# Calculated density and density of states near the Fermi level of crystals that contain germanium

For 8 crystals that contain germanium we tabulate the density and density of states near the Fermi level. These are computed results, obtained with PW91 using Quantum ESPRESSO. Unlike the other columns, the mean atomic mass is fixed by the formula and was not computed.

```
crystal   structure  mean atomic mass (u)  density (g/cm³)  DOS within 0.2 eV of the Fermi level (states/eV per atom)
TiWGe           R3m                101.45            10.37                                                       1.06
Ta2Si3Ge       Amm2                 86.46             9.43                                                       0.29
PtGe          P2_13                133.86            13.20                                                       0.30
ZnAg2Ge     Heusler                 88.44             8.35                                                       0.32
SrAl2Ge2      P-3m1                 57.37             4.05                                                       0.11
LiAg2Ge     Heusler                 73.83             7.36                                                       0.25
CdAg2Ge     Heusler                100.19             8.67                                                       0.34
Ru6SiGe2        P-6                 86.64            10.05                                                       0.83
```

Of the crystals listed, TiWGe has the highest density of states near the Fermi level (1.06 states/eV per atom) and SrAl2Ge2 the lowest (0.11 states/eV per atom). There is a tendency, rather than a strict rule, for a higher density of states near the Fermi level to accompany a higher mean atomic mass. One case running against this is Ru6SiGe2, whose density of states near the Fermi level (0.83 states/eV per atom) exceeds that of PtGe (0.30 states/eV per atom) while its mean atomic mass (86.64 u) is lower than that of PtGe (133.86 u).

Densities from PW91 are usually slightly too low, because the volumes it gives are slightly larger than measured.